Calculated volume per atom and density for crystals of the CdI2 type

For 18 crystals of the CdI2 type, the table gives the volume per atom and density as calculated with PBE in VASP. The formula gives the mean atomic mass directly, independent of the calculations.

```
crystal,volume per atom (Å³),mean atomic mass (u),density (g/cm³)
SiB2,8.5,16.6,3.24
Zn2O,12.2,48.9,6.64
Ti2O,12.3,37.2,5.02
Ni2Pt,12.8,104.2,13.51
WF2,13.6,73.9,9.04
CuF2,14.1,33.8,3.98
Zn2S,17.1,54.3,5.28
CaPt2,18.3,143.4,13.02
ScTa2,19.9,135.6,11.31
Ge2As,20.2,73.4,6.04
TaHg2,20.5,194.0,15.71
Dy2H,21.2,108.7,8.49
Sn2F,21.7,85.5,6.55
Na2Pd,22.5,50.8,3.75
WSe2,23.5,113.9,8.06
PdTe2,25.2,120.5,7.93
WBi2,28.1,200.6,11.85
Tl2S,32.7,146.9,7.47
```

We find the largest volume per atom for Tl2S, at 32.7 Å³, and the smallest volume per atom for SiB2, at 8.5 Å³. The volume per atom and the mean atomic mass mostly go up together in this table. Compare Na2Pd and CaPt2. The volume per atom of Na2Pd is larger, 22.5 Å³ against 18.3 Å³, but its mean atomic mass is lower: 50.8 u against 143.4 u.